Results for crystals that contain tellurium: minimum optical phonon frequency, density and maximum zone-centre phonon frequency without LO shift

Each row of the table is one of 16 crystals that contain tellurium. The columns hold minimum optical phonon frequency, density and maximum zone-centre phonon frequency without LO shift, and these were computed in CP2K with PBE+D3.

| crystal | structure | min. optical phonon at Γ (cm⁻¹) | density (g/cm³) | max. phonon at Γ, no LO shift (cm⁻¹) |
|---|---|---|---|---|
| Hg2TeSe | R3m | 14 | 7.7 | 160.78 |
| Bi2Te3 | R-3m | 40 | 7.6 | 140.44 |
| AsTe3H | R-3 | -621 | 6.4 | 664.22 |
| Sb2Te3 | R-3m | 51 | 6.3 | 162.31 |
| Sb2TeSe2 | R-3m | 56 | 6.1 | 188.48 |
| ZnPbTe2 | P3m1 | -32 | 6.0 | 167.46 |
| Sb2Te2S | R3m | 50 | 5.9 | 204.83 |
| InCuTe2 | I-42d | 51 | 5.9 | 199.60 |
| AgInTe2 | I-42d | 21 | 5.8 | 167.08 |
| CdTe | wurtzite | 21 | 5.6 | 145.99 |
| Cd2TeSe | P3m1 | 25 | 5.6 | 175.99 |
| ZnTe | P6_3mc | -46 | 5.6 | 209.63 |
| Cd3TeSeS | P3m1 | 18 | 5.4 | 262.48 |
| Cd2TeS | P3m1 | 22 | 5.3 | 253.10 |
| Li2Te | antifluorite | 268 | 3.6 | 327.32 |
| Al4TeSeS2 | P3m1 | 23 | 3.2 | 465.99 |

Of all the crystals here, Li2Te has the highest minimum optical phonon frequency, with 268 cm⁻¹. The lowest minimum optical phonon frequency is found for AsTe3H, with -621 cm⁻¹. Knowing the minimum optical phonon frequency of a crystal here tells us little about its density. The two are not clearly related. Some frequencies in the table are negative. By convention, these are imaginary frequencies, and they show that the structure is not stable in the form given here.